## Table of ionisation energy, electron affinity, surface energy and minimum direct gap for films that contain arsenic

This table contains calculated ionisation energy, electron affinity, surface energy and minimum direct gap for 12 films that contain arsenic. Method: r2SCAN. Program: VASP.

```
crystal            crystal structure   film  ionisation energy (eV)  electron affinity (eV)  surface energy (J/m²)  minimum direct gap (eV)
RbAsF6(11-20)                    R-3  7.6 Å                   9.982                    3.36                    0.1                     6.62
Al3BiSbAs(11-20)                P3m1  4.3 Å                   5.353                    3.56                    0.5                     2.00
AlIn2SbAs2(11-20)               P3m1  8.6 Å                   5.092                    3.86                    0.5                     1.36
In3Sb2As(010)                   Imm2  6.8 Å                   4.972                    4.40                    0.5                     0.93
Ga2InAs3(010)                 Cmc2_1  7.1 Å                   5.175                    3.80                    0.6                     1.38
AlGaSbAs(11-20)                 P3m1  6.3 Å                   5.293                    4.61                    0.6                     1.13
LaAs(001)                  rock salt  6.2 Å                   3.758                    3.38                    0.6                     0.37
AlGa2SbAs2(11-20)               P3m1  8.2 Å                   5.141                    3.99                    0.6                     1.55
AlIn2As2P(010)                  Imm2  6.2 Å                   5.255                    4.41                    0.7                     1.23
AlGa2AsP2(11-20)                P3m1  7.9 Å                   5.609                    4.11                    0.9                     1.79
Al3As2P(11-20)                  P3m1  9.9 Å                   5.711                    4.49                    0.9                     1.40
B5Sb2AsP2(11-20)                 R3m  6.9 Å                   5.264                    4.70                    1.2                     0.79
```

- The table shows a tendency for the minimum direct gap to be larger in crystals whose ionisation energy is higher.
- An exception is AlGaSbAs(11-20): its ionisation energy is higher than that of AlGa2SbAs2(11-20) (5.293 eV against 5.141 eV), but its minimum direct gap is smaller (1.13 eV against 1.55 eV).
- The comparison of B5Sb2AsP2(11-20) with AlIn2SbAs2(11-20) is also not in line with the tendency: B5Sb2AsP2(11-20) has the higher ionisation energy of the two (5.264 eV for B5Sb2AsP2(11-20), 5.092 eV for AlIn2SbAs2(11-20)), and nevertheless its minimum direct gap is smaller (0.79 eV for B5Sb2AsP2(11-20), 1.36 eV for AlIn2SbAs2(11-20)).
- LaAs(001) has the smallest minimum direct gap in the table, at 0.37 eV. The largest minimum direct gap, 6.62 eV, is found for RbAsF6(11-20).